**Crystals that contain silicon: density and volume per atom**

Using BLYP+D3(BJ) as implemented in VASP 6.6.1, the density and volume per atom of 9 crystals that contain silicon were calculated. The results are shown below. The mean atomic mass is included for comparison. It follows from the formula and was not calculated.

| crystal | density (g/cm³) | mean atomic mass (u) | volume per atom (Å³) |
|---|---|---|---|
| SiC (wurtzite) | 3.24 | 20 | 10.3 |
| SiC (P6_3mc) | 3.25 | 20 | 10.3 |
| Si3N4 (P-43m) | 3.38 | 20 | 9.8 |
| SrAuSi3 (I4mm) | 6.40 | 74 | 19.1 |
| YbSi2 (P6/mmm) | 7.15 | 76 | 17.8 |
| CaAuSi (P-6m2) | 7.45 | 88 | 19.7 |
| Ni2Si (Pnma) | 7.51 | 48 | 10.7 |
| TaSi2 (P6_422) | 9.22 | 79 | 14.2 |
| WSi2 (P6_222) | 10.03 | 80 | 13.2 |

Where the mean atomic mass is higher, the volume per atom is mostly larger as well. WSi2 goes against this trend. Its mean atomic mass is higher than that of SrAuSi3, 80 u against 74 u. Yet its volume per atom is smaller, 13.2 Å³ against 19.1 Å³. The volume per atom ranges from 9.8 Å³ for Si3N4 to 19.7 Å³ for CaAuSi.